## The minimum direct gap and volume per atom of crystals that contain aluminium from calculations

This table gives calculated minimum direct gap and volume per atom for 9 crystals that contain aluminium. All values come from PBE+D3 calculations that we run in CP2K 2026.2.

```
crystal,structure,minimum direct gap (eV),volume per atom (Å³)
AlBAs2,P3m1,0.267,18.403
Al2SbP,P-4m2,0.620,24.803
GaAlAs2,P3m1,0.647,23.328
AlIn2AsP2,I-4m2,0.793,24.983
AlBP2,R3m,1.556,15.917
Al2S3,C2/m,1.613,18.737
K2Al2Sb2O7,P-3m1,3.464,17.856
LaAlO3,I4/mcm,3.526,10.998
AlBN2,R3m,4.013,8.235
```

Most crystals follow one pattern here: the larger the minimum direct gap, the smaller the volume per atom. Compared with AlBAs2, AlIn2AsP2 goes against the trend. It has a larger minimum direct gap, 0.793 eV instead of 0.267 eV, and still its volume per atom of 24.983 Å³ is larger than the 18.403 Å³ of AlBAs2.